## Crystals of three elements: volume per atom and bulk modulus

Here we look at 13 crystals of three elements. For each one, the table gives the volume per atom and bulk modulus, calculated with SevenNet-l3i5 using SevenNet.

```
crystal,volume per atom (Å³),bulk modulus (GPa)
HfNbC2 (P-6m2),11.949,289.6
CoNi2Ru (Cc),11.547,233.2
AlCuRu2 (I-4m2),13.594,207.2
ZrGe5N8 (R-3m),10.962,192.1
V6AlAs (Pm-3),13.695,163.5
LaHo3N4 (Pm-3m),15.621,150.6
Ge2SnN4 (P2_1/m),14.178,145.5
Sc5AlN6 (P31m),13.005,141.5
Pt2SeS (P4/mmm),17.610,137.6
GaIn5N6 (R3),15.297,132.2
Sc3In5N8 (P222),15.464,126.1
LaAs3O9 (C222_1),16.246,50.0
CaCuSe2 (P4/mmm),23.152,48.4
```

There is a tendency here: a larger volume per atom usually goes along with a lower bulk modulus. The trend is not followed by HfNbC2 and ZrGe5N8. The volume per atom of HfNbC2 is larger (11.949 Å³, against 10.962 Å³ for ZrGe5N8), while the bulk modulus of HfNbC2, at 289.6 GPa, is higher than the 192.1 GPa of ZrGe5N8. The highest bulk modulus belongs to HfNbC2 (289.6 GPa), and the lowest to CaCuSe2 (48.4 GPa).